For this part of the work we calculated the formation energy and volume per atom of 12 crystals of space group Fm-3m, using MACE-MPA-0 as implemented in MACE 0.3.16, and the results are collected in the table below.

| crystal | formation energy (eV/atom) | volume per atom (Å³) |
|---|---|---|
| La2ScInO6 | -2.9241 | 13.997 |
| KTi2BiO6 | -2.4745 | 12.048 |
| ZrTaPb2O6 | -2.4034 | 14.281 |
| Ba2ZrTiS6 | -1.6948 | 24.023 |
| Li6CoCl8 | -1.6625 | 18.488 |
| Cs2SnCl6 | -1.6610 | 34.629 |
| Ba2NaBrO6 | -1.4941 | 14.281 |
| SrRu2PbO6 | -1.4578 | 12.784 |
| AlCu3 | -0.1775 | 12.469 |
| CuAg7 | 0.0464 | 17.381 |
| Ga8PN7 | 0.1040 | 10.687 |
| Mg7V | 0.1695 | 21.678 |

No consistent trend links the formation energy to the volume per atom across these crystals. Among these crystals, Cs2SnCl6 has the largest volume per atom, at 34.629 Å³, while Ga8PN7 has the smallest, at 10.687 Å³. The mean volume per atom of the 5 crystals that contain oxygen is 13.478 Å³. The crystals that remain have a mean volume per atom of 19.908 Å³.